Below are calculated volume per atom, formation energy and minimum direct gap for 7 crystals of space group R3m. Method: LDA, program: CP2K. The mean atomic mass column isn't a calculated result. It follows directly from the formula.

```json
[
  {"crystal": "Sc2AlIn2N5", "mean atomic mass (u)": 41.7, "volume per atom (Å³)": 10.95, "formation energy (eV/atom)": -1.2072, "minimum direct gap (eV)": 2.338},
  {"crystal": "InAlN2", "mean atomic mass (u)": 42.5, "volume per atom (Å³)": 12.65, "formation energy (eV/atom)": -0.8688, "minimum direct gap (eV)": 0.981},
  {"crystal": "MgZnCd2O4", "mean atomic mass (u)": 47.3, "volume per atom (Å³)": 13.60, "formation energy (eV/atom)": -1.5898, "minimum direct gap (eV)": 0.203},
  {"crystal": "Ga2PBr", "mean atomic mass (u)": 62.6, "volume per atom (Å³)": 24.85, "formation energy (eV/atom)": -0.3441, "minimum direct gap (eV)": 1.381},
  {"crystal": "ScBiTe2S", "mean atomic mass (u)": 108.2, "volume per atom (Å³)": 26.96, "formation energy (eV/atom)": -0.9048, "minimum direct gap (eV)": 0.498},
  {"crystal": "Tl3SbSe3", "mean atomic mass (u)": 138.8, "volume per atom (Å³)": 28.17, "formation energy (eV/atom)": -0.2707, "minimum direct gap (eV)": 0.692},
  {"crystal": "GeSb2Te4", "mean atomic mass (u)": 118.1, "volume per atom (Å³)": 29.79, "formation energy (eV/atom)": -0.0957, "minimum direct gap (eV)": 0.200}
]
```

The formation energy runs from −1.5898 eV/atom for MgZnCd2O4 up to −0.0957 eV/atom for GeSb2Te4. As a rule, though with exceptions, the volume per atom is larger where the formation energy is higher. Sc2AlIn2N5 and MgZnCd2O4 go against this. Sc2AlIn2N5 has the higher formation energy of the two (−1.2072 eV/atom against −1.5898 eV/atom), yet its volume per atom is smaller: 10.95 Å³ against 13.60 Å³.

With LDA, volumes typically come out slightly too small, and densities slightly too large as a result.